**Computed values of substitution energy and distance to the site's neighbours for point defects in crystals that contain tantalum**

In the table I have put together the substitution energy and distance to the site's neighbours of 9 point defects in crystals that contain tantalum. I calculated every value myself in SevenNet at the SevenNet-l3i5 level.

```
crystal	crystal structure	defect	substitution energy (eV)	mean distance to neighbours (Å)
Ba4Ta2O9	P6_3/m	Sr-doped, cell of 30 atoms	-0.626	2.466
Ta15W	Pm-3m	Nb-doped, cell of 32 atoms	0.013	2.879
HfTaNb2S8	–	N-doped, sheet, cell of 36 atoms	0.589	2.049
TaSn2Se3S3	–	Te-doped, sheet, cell of 27 atoms	0.628	2.936
TaSe2	–	P-doped, sheet, cell of 36 atoms	0.757	2.471
GdTaO4	P2/c	Zr-doped, cell of 24 atoms	1.110	2.139
TiTa2C3	I4/mmm	Mn-doped, cell of 30 atoms	3.136	2.206
TaNO	C2/m	Re-doped, cell of 36 atoms	4.746	2.007
K2TaSbO6	Fm-3m	N-doped, cell of 40 atoms	4.761	1.988
```

The substitution energy and the distance to the site's neighbours mostly move in opposite directions: when the substitution energy is higher, the distance to the site's neighbours is usually smaller. For Te-doped TaSn2Se3S3 and Sr-doped Ba4Ta2O9, the relation is reversed. The substitution energy of Te-doped TaSn2Se3S3 is higher (0.628 eV against −0.626 eV), but its distance to the site's neighbours is larger (2.936 Å against 2.466 Å). Of all the crystals in the table, N-doped K2TaSbO6 has the highest substitution energy (4.761 eV) and Sr-doped Ba4Ta2O9 the lowest (−0.626 eV).

All defects I considered are neutral. Their energies refer to atoms exchanged with the pure elements.